For 16 crystals of space group Cm, the table gives the minimum optical phonon frequency and Young's modulus as calculated with MACE-MPA-0+D3(BJ) in MACE. The mean atomic mass is not a calculated result but follows from the formula.

```
crystal,min. optical phonon at Γ (cm⁻¹),mean atomic mass (u),Young's modulus (GPa)
InBi4SbTe9,37.11,148.06,43.21
In7As2P3N2,45.25,76.75,71.46
ScAl2InSe6,39.55,68.76,56.39
GeSnBi4Te8,35.60,146.29,43.59
SiGeP2,66.02,40.67,67.06
Mg2Al3GaO8,132.62,23.38,163.59
Ga5In3TeSe7,19.96,85.84,46.61
Bi3Sb3Te5Se4,38.25,129.74,43.15
Hf2SeS3,54.35,88.69,63.83
Hf3Se2S4,47.00,91.29,62.77
MgZnCd2O4,62.29,47.31,71.80
W3MoSe2S6,79.68,83.15,107.60
Bi3SbTe5Se,38.57,146.57,42.58
BeSnS2,118.51,47.96,52.14
W2Mo2SeS7,26.52,71.91,113.04
GaInAsN,29.02,68.37,51.59
```

The highest Young's modulus belongs to Mg2Al3GaO8 at 163.59 GPa, the lowest Young's modulus to Bi3SbTe5Se at 42.58 GPa. Crystals with a higher mean atomic mass mostly have a lower Young's modulus. W3MoSe2S6 goes against this: its mean atomic mass is higher than that of BeSnS2 (83.15 u against 47.96 u), yet its Young's modulus is higher (107.60 GPa against 52.14 GPa). Mean Young's modulus: 43.83 GPa for the 5 crystals that contain tellurium, 80.12 GPa for the others.